For 18 antimony-doped crystals, the density of states near the Fermi level, change in volume per atom and distance to the site's neighbours were calculated with PBEsol using the unnamed plane-wave code. The results are given below.

| crystal | crystal structure | defect | DOS within 0.4 eV of the Fermi level (states/eV per atom) | change in volume (%) | mean distance to neighbours (Å) |
|---|---|---|---|---|---|
| Nb3Sn | Pm-3n | Sb-doped, cell of 32 atoms | 1.134 | -0.12 | 2.927 |
| Mn2Ge | P6_3/mmc | Sb-doped, cell of 36 atoms | 0.950 | 1.52 | 2.642 |
| Fe11Si5 | Pm-3m | Sb-doped, cell of 32 atoms | 0.807 | 2.69 | 2.501 |
| FeSi | CsCl type | Sb-doped, cell of 32 atoms | 0.661 | 3.20 | 2.454 |
| RuO2 | Pa-3 | Sb-doped, cell of 24 atoms | 0.571 | 2.53 | 2.036 |
| Zr5Si3 | P6_3/mcm | Sb-doped, cell of 48 atoms | 0.532 | 0.90 | 2.975 |
| WN | wurtzite | Sb-doped, cell of 36 atoms | 0.528 | 1.83 | 2.446 |
| BaRuO3 | R-3m | Sb-doped, cell of 30 atoms | 0.519 | 2.95 | 2.012 |
| TiTa2Si2 | P4/mbm | Sb-doped, cell of 30 atoms | 0.445 | 2.23 | 2.708 |
| MgPt5P | P4/mmm | Sb-doped, cell of 28 atoms | 0.431 | 3.11 | 2.566 |
| TiMo3N4 | P-6m2 | Sb-doped, cell of 32 atoms | 0.416 | 2.67 | 2.371 |
| Ni4Si3Ge | R3 | Sb-doped, cell of 32 atoms | 0.413 | 2.49 | 2.561 |
| YSi2 | I4_1/amd | Sb-doped, cell of 54 atoms | 0.406 | 1.74 | 2.623 |
| WMoN2 | Pmc2_1 | Sb-doped, cell of 32 atoms | 0.386 | 2.81 | 2.342 |
| Ti4Si5Ge3 | C2 | Sb-doped, cell of 36 atoms | 0.345 | 1.42 | 2.768 |
| TiTaCN | R3m | Sb-doped, cell of 28 atoms | 0.318 | 1.97 | 2.228 |
| GeSn | R3m | Sb-doped, cell of 30 atoms | 0.209 | 2.06 | 2.743 |
| Ge11Sn5 | Pmm2 | Sb-doped, cell of 32 atoms | 0.129 | 0.84 | 2.689 |

In most cases, a larger distance to the site's neighbours goes with a smaller change in volume per atom. Sb-doped MgPt5P and Sb-doped TiTaCN run against this tendency: Sb-doped MgPt5P has the larger distance to the site's neighbours (2.566 Å against 2.228 Å), yet its change in volume per atom is larger (3.11 % against 1.97 %).